Outward shift of the neighbours and maximum shift of a host atom of point defects in crystals that contain aluminium

The table below gives outward shift of the neighbours and maximum shift of a host atom for 9 point defects in crystals that contain aluminium, all calculated with PET-OMat-S+D3(BJ) using UPET.

| crystal | crystal structure | defect | mean outward shift of neighbours (Å) | max. shift of a host atom (Å) |
|---|---|---|---|---|
| Sc2AlIn2N5 | R3m | In-on-Al antisite, cell of 40 atoms | 0.1 | 0.1 |
| NbAlO4 | C2/m | O vacancy (site 1 of 4), cell of 35 atoms | 0.0 | 0.2 |
| Al2GaN3 | P3m1 | Al vacancy (site 1 of 4), cell of 47 atoms | 0.2 | 0.2 |
| Ti2AlCuO6 | R3 | Cu vacancy, cell of 39 atoms | 0.0 | 0.1 |
| Al2SeS | – | Al vacancy (next to 1 Al and 3 Se), sheet, cell of 35 atoms | -0.7 | 1.2 |
| Al4B2Sb3As3 | P3m1 | As-on-Sb antisite (next to 3 Al and 1 B), cell of 36 atoms | -0.2 | 0.2 |
| AlGa4As5 | R3m | As vacancy (site 4 of 5), cell of 29 atoms | -0.3 | 0.6 |
| InAlSb2 | P-4m2 | In vacancy, cell of 31 atoms | -0.5 | 0.5 |
| NaAlO2 | R-3m | Al vacancy, cell of 51 atoms | 0.1 | 0.2 |

I see a general tendency for a larger outward shift of the neighbours to go with a smaller maximum shift of a host atom. One case against the trend: for the Al vacancy in Al2GaN3 the outward shift of the neighbours is 0.2 Å and the maximum shift of a host atom is 0.2 Å, for the Cu vacancy in Ti2AlCuO6 the outward shift of the neighbours is 0.0 Å and the maximum shift of a host atom is 0.1 Å. The larger outward shift of the neighbours here comes with the larger maximum shift of a host atom. Mean outward shift of the neighbours: 0.0 Å for the 3 crystals that contain oxygen, -0.2 Å for all others.